Below are Poisson's ratios of 10 crystals that contain arsenic. None of the values is measured. They were computed in SevenNet 0.13.0 with SevenNet-l3i5. Unlike the other columns, the mean atomic mass is taken from the formula.

```
crystal             mean atomic mass (u)  Poisson's ratio
BaCuIrAs2 (I-4m2)                    109           0.3573
InAs (rock salt)                      95           0.3350
AlSb3As4 (Pmm2)                       86           0.2697
In2AsP (P-4m2)                        84           0.2782
Ga2In4As5P (Cm)                       84           0.2890
Al5InSb2As4 (Pmm2)                    66           0.3135
Ga2InAsP2 (Cm)                        65           0.2568
GaAlAs2 (P-4m2)                       62           0.2964
Al2Ga2As3P (Fmm2)                     56           0.2968
Al2AsP (R-3m)                         40           0.3140
```

No clear trend links the mean atomic mass to the Poisson's ratio here. Of the crystals listed, 5 contain phosphorus. On average, their Poisson's ratio is 0.2870. For the others it is 0.3144.